Computed values of defect formation energy and maximum shift of a host atom for point defects in crystals that contain indium

The following table contains the defect formation energy and maximum shift of a host atom of 16 point defects in crystals that contain indium. All values are calculated, using MACE-MPA-0+D3(BJ) in MACE.

| crystal | crystal structure | defect | defect formation energy (eV) | max. shift of a host atom (Å) |
|---|---|---|---|---|
| In2SbAs | P3m1 | As-on-Sb antisite, cell of 36 atoms | -0.32 | 0.14 |
| Al3In2Sb3As2 | Cm | Al-on-In antisite (next to 1 As and 3 Sb), cell of 30 atoms | -0.19 | 0.16 |
| InCu7O4 | C2/m | Cu vacancy (site 4 of 4), cell of 23 atoms | 0.01 | 0.27 |
| Ga3InSe4 | P3m1 | In interstitial, cell of 33 atoms | 0.88 | 0.24 |
| Ga3In3Sb2As4 | Cm | Ga-on-As antisite (site 4 of 4), cell of 24 atoms | 0.99 | 0.10 |
| InP | wurtzite | P-on-In antisite, cell of 36 atoms | 1.12 | 0.29 |
| LiInO2 | P4/nmm | Li-on-In antisite, +1.5% biaxial strain in the (001) plane, cell of 32 atoms | 1.33 | 0.13 |
| GaInAsP | Cm | Ga interstitial, cell of 25 atoms | 1.98 | 0.15 |
| AlInAsP | P3m1 | In vacancy, cell of 35 atoms | 2.04 | 0.58 |
| GaInSe2 | P6_3mc | Se vacancy (next to 3 In), cell of 31 atoms | 2.10 | 0.36 |
| GaIn4As5 | R3m | In interstitial, cell of 31 atoms | 2.43 | 0.17 |
| Ga2InP3 | P6_3mc | In vacancy, cell of 35 atoms | 2.57 | 0.42 |
| Sc5InN6 | C2/m | N interstitial, cell of 25 atoms | 3.41 | 0.59 |
| In2O3 | R-3c | In vacancy, cell of 29 atoms | 3.75 | 0.20 |
| InAlN2 | P3m1 | In vacancy (site 1 of 3), cell of 35 atoms | 5.50 | 0.13 |
| Sc3InN4 | R-3m | Sc vacancy (site 1 of 2), cell of 31 atoms | 7.75 | 0.12 |

The defect formation energy and the maximum shift of a host atom do not appear to be related in any clear way here. The defect energies are for neutral defects, with atoms exchanged against the pure elements.